Using GPAW 26.7.0 with PBE, the Fermi velocity, volume per atom and density of states near the Fermi level were calculated for 9 crystals of two elements. The table below shows what came out. The mean atomic mass is given for reference. It follows from the formula and is not something the calculations produce.

\begin{tabular}{lrrrrr}
\hline
crystal & structure & mean Fermi velocity (×10⁵ m/s) & mean atomic mass (u) & volume per atom (Å³) & DOS within 0.2 eV of the Fermi level (states/eV per atom) \\
\hline
TiTa & R-3m & 4.009 & 114.41 & 18.082 & 1.5 \\
CoSe & NiAs type & 3.369 & 68.95 & 14.684 & 1.0 \\
Ni2Mo & I4/mmm & 1.802 & 71.11 & 12.451 & 0.8 \\
CaZn2 & P6/mmm & 5.889 & 56.95 & 21.941 & 0.7 \\
InCu & CsCl type & 10.948 & 89.18 & 17.800 & 0.4 \\
ZrN & rock salt & 10.042 & 52.62 & 12.042 & 0.3 \\
LuAu2 & I4/mmm & 7.249 & 189.64 & 20.436 & 0.3 \\
RuSi & P6\_3/mmc & 4.441 & 64.58 & 17.158 & 0.3 \\
Zn3Au & Cu3Au type & 13.073 & 98.28 & 15.481 & 0.3 \\
\hline
\end{tabular}

Of all the crystals in the table, Zn3Au has the highest Fermi velocity, at 13.073 ×10⁵ m/s, and Ni2Mo has the lowest Fermi velocity, at 1.802 ×10⁵ m/s. There is a tendency in the table: where the density of states near the Fermi level is higher, the Fermi velocity is usually lower. It is a tendency, not a strict law, so some crystals may not follow it. We can see an exception when we compare InCu with RuSi. InCu has the higher density of states near the Fermi level (0.4 states/eV per atom against 0.3 states/eV per atom), and yet its Fermi velocity of 10.948 ×10⁵ m/s is higher than the 4.441 ×10⁵ m/s of RuSi.

It is good to know that volumes from PBE tend to be slightly larger than measured values. As a result, the densities come out slightly too low.